## Calculated change in volume per atom, maximum gap near the Fermi level and distance to the site's neighbours for phosphorus-doped crystals

For 7 phosphorus-doped crystals, change in volume per atom, maximum gap near the Fermi level and distance to the site's neighbours were computed with PBE+D3(BJ), using VASP 6.6.1, and are collected below.

```json
[
  {"crystal": "HfSn2S6", "crystal structure": "C2/m", "defect": "P-doped, cell of 27 atoms", "change in volume (%)": -2.115, "max. gap near the Fermi level (eV)": 0.252, "mean distance to neighbours (Å)": 2.5938},
  {"crystal": "MoS2", "crystal structure": "P6_3/mmc", "defect": "P-doped, +1.5% biaxial strain in the (0001) plane, cell of 24 atoms", "change in volume (%)": -1.746, "max. gap near the Fermi level (eV)": 0.296, "mean distance to neighbours (Å)": 2.4152},
  {"crystal": "MoSeS", "crystal structure": "P6_3mc", "defect": "P-doped, cell of 24 atoms", "change in volume (%)": -1.113, "max. gap near the Fermi level (eV)": 0.303, "mean distance to neighbours (Å)": 2.4041},
  {"crystal": "WMoSe4", "crystal structure": "P-6m2", "defect": "P-doped, −1.6% biaxial strain in the (0001) plane, cell of 24 atoms", "change in volume (%)": -1.621, "max. gap near the Fermi level (eV)": 0.498, "mean distance to neighbours (Å)": 2.3949},
  {"crystal": "WMoSeS3", "crystal structure": "P3m1", "defect": "P-doped, cell of 24 atoms", "change in volume (%)": -1.450, "max. gap near the Fermi level (eV)": 0.626, "mean distance to neighbours (Å)": 2.4074},
  {"crystal": "Sb4Se3S3", "crystal structure": "Pm", "defect": "P-doped, cell of 40 atoms", "change in volume (%)": -0.679, "max. gap near the Fermi level (eV)": 0.737, "mean distance to neighbours (Å)": 2.6163},
  {"crystal": "SiS2", "crystal structure": "Ibam", "defect": "P-doped, cell of 36 atoms", "change in volume (%)": -0.412, "max. gap near the Fermi level (eV)": 1.607, "mean distance to neighbours (Å)": 2.2357}
]
```

The largest change in volume per atom in the table belongs to P-doped SiS2 (-0.412 %), the smallest change in volume per atom to P-doped HfSn2S6 (-2.115 %). Sorting by maximum gap near the Fermi level roughly sorts by change in volume per atom as well, with a larger maximum gap near the Fermi level usually meaning a larger change in volume per atom. Not every pair follows the tendency. The maximum gap near the Fermi level of P-doped WMoSe4 is larger than that of P-doped MoSeS (0.498 eV versus 0.303 eV), while its change in volume per atom of -1.621 % is smaller than the -1.113 % of P-doped MoSeS.